Computed mean nearest-neighbour distance, surface energy and density of states near the Fermi level across films with (110) faces that contain niobium

The table below lists the mean nearest-neighbour distance, surface energy and density of states near the Fermi level of 7 films with (110) faces that contain niobium, all calculated with PBE in CP2K.

| crystal | crystal structure | film | mean nearest-neighbour distance (Å) | surface energy (J/m²) | DOS within 0.2 eV of the Fermi level (states/eV per atom) |
|---|---|---|---|---|---|
| Nb(110) | bcc | 14.0 Å | 2.81 | 2.06 | 1.397 |
| TaNbMo2(110) | Heusler | 6.8 Å | 2.76 | 2.74 | 1.166 |
| NbPt2(110) | Immm | 9.1 Å | 2.70 | 1.91 | 0.823 |
| NbAs2(110) | I4/mmm | 12.0 Å | 2.68 | 0.77 | 0.549 |
| Nb3Mo4(110) | C2/m | 9.2 Å | 2.63 | 2.99 | 1.003 |
| TaNbC2(110) | P4/mmm | 8.9 Å | 2.14 | 1.57 | 0.417 |
| NbC(110) | zinc blende | 10.2 Å | 2.06 | 1.92 | 0.468 |

As for the mean nearest-neighbour distance, the two ends of the range are marked by Nb(110) with 2.81 Å and by NbC(110) with 2.06 Å. On the whole, the mean nearest-neighbour distance rises along with the density of states near the Fermi level: where the density of states near the Fermi level is higher, the mean nearest-neighbour distance is usually larger too. Not every pair follows the trend. Compare Nb3Mo4(110) and NbPt2(110): the density of states near the Fermi level is 1.003 states/eV per atom for Nb3Mo4(110) and 0.823 states/eV per atom for NbPt2(110), while the mean nearest-neighbour distance is 2.63 Å and 2.70 Å, so here the mean nearest-neighbour distance is smaller for the crystal whose density of states near the Fermi level is higher.